A survey of density of states near the Fermi level, distance to the site's neighbours and change in volume per atom in point defects in crystals that contain nitrogen

The table summarizes HSE06 results from the unnamed code for the density of states near the Fermi level, distance to the site's neighbours and change in volume per atom of 7 point defects in crystals that contain nitrogen.

| crystal | crystal structure | defect | DOS within 0.4 eV of the Fermi level (states/eV per atom) | mean distance to neighbours (Å) | change in volume (%) |
|---|---|---|---|---|---|
| Sc3GeN2 | P6_3/mmc | C-doped, cell of 36 atoms | 0.179 | 2.252 | 1.096 |
| In8As5N3 | I-4m2 | Ge-doped, cell of 32 atoms | 0.121 | 2.619 | 0.084 |
| Ti2N | I4_1/amd | 12.5% V | 0.348 | 1.977 | −1.907 |
| Nb4N5 | I4/m | O-doped, cell of 36 atoms | 0.161 | 2.268 | 0.389 |
| WN | WC type | 5.56% La | 0.160 | 2.460 | 8.378 |
| Zr3InN2 | P6_3/mmc | O-doped, cell of 36 atoms | 0.350 | 2.334 | −0.049 |
| TaMoN | P4/nmm | Nb-doped, cell of 24 atoms | 0.216 | 2.218 | 0.009 |

In this set the density of states near the Fermi level and the change in volume per atom pull in opposite directions: where the density of states near the Fermi level is higher, the change in volume per atom is mostly smaller. C-doped Sc3GeN2 does not fit this tendency: its density of states near the Fermi level is higher than that of Ge-doped In8As5N3 (0.179 states/eV per atom against 0.121 states/eV per atom), yet its change in volume per atom is larger (1.096 % against 0.084 %). The density of states near the Fermi level spans from 0.121 states/eV per atom for Ge-doped In8As5N3 up to 0.350 states/eV per atom for O-doped Zr3InN2.